The table below lists the Debye temperature, estimated Vickers hardness and longitudinal speed of sound of 8 crystals of space group Cm that contain carbon, calculated with GFN1-xTB in tblite 0.8.0.

```
crystal     elastic Debye temperature (K)  estimated Vickers hardness (GPa)  longitudinal speed of sound (km/s)
Si4GeC5                            890.18                             19.87                                10.2
Si4SnC5                            788.52                             18.39                                 9.3
Si3SnC4                            739.72                             17.34                                 8.8
Si3Ge2SnC2                         452.44                              8.44                                 6.4
Si5Ge4SnC2                         408.19                              6.79                                 6.0
Si3Ge3SnC                          369.63                              6.14                                 5.8
Si5Ge2Sn2C                         352.98                              5.43                                 5.7
Si4Ge5Sn2C                         316.96                              4.89                                 5.1
```

Si4GeC5 has the highest Debye temperature in the table, at 890.18 K, whereas the lowest Debye temperature belongs to Si4Ge5Sn2C, at 316.96 K. Every crystal occupies the same position whether the list is ordered by Debye temperature or by longitudinal speed of sound.